## Comparison of ionisation energy, electron affinity and minimum direct gap across films that contain indium

For 9 films that contain indium, we calculated the ionisation energy, electron affinity and minimum direct gap with LDA in SIESTA 5.4.2, and the results are collected below. Before these calculations, all structures had been relaxed using PBEsol.

```
crystal	crystal structure	film	ionisation energy (eV)	electron affinity (eV)	minimum direct gap (eV)
AlGaIn2Sb4(11-20)	P3m1	11.2 Å	4.8	3.934	0.9
GaInP2(11-20)	P3m1	6.0 Å	5.6	4.568	1.3
GaInO3(100)	C2/m	19.1 Å	6.9	5.327	1.7
InSb(110)	zinc blende	11.5 Å	4.6	4.023	0.6
In3AsN2(100)	Imm2	3.7 Å	5.3	3.800	1.8
ScInO3(0001)	R-3	4.8 Å	5.7	3.411	2.3
YSc2InN4(100)	I-4m2	6.9 Å	3.8	2.964	0.8
InTlS2(11-20)	P6_3/mmc	3.8 Å	5.9	3.960	1.9
TaInO4(001)	P2/c	5.2 Å	7.0	4.450	2.7
```

Broadly speaking, crystals whose ionisation energy is higher mostly have a larger minimum direct gap too. Comparing GaInO3(100) and ScInO3(0001) shows an exception. The ionisation energy is higher for GaInO3(100) (6.9 eV) than for ScInO3(0001) (5.7 eV). The minimum direct gap, however, is smaller for GaInO3(100) (1.7 eV) than for ScInO3(0001) (2.3 eV). Of all the entries, TaInO4(001) comes out with the largest minimum direct gap (2.7 eV) and InSb(110) with the smallest minimum direct gap (0.6 eV).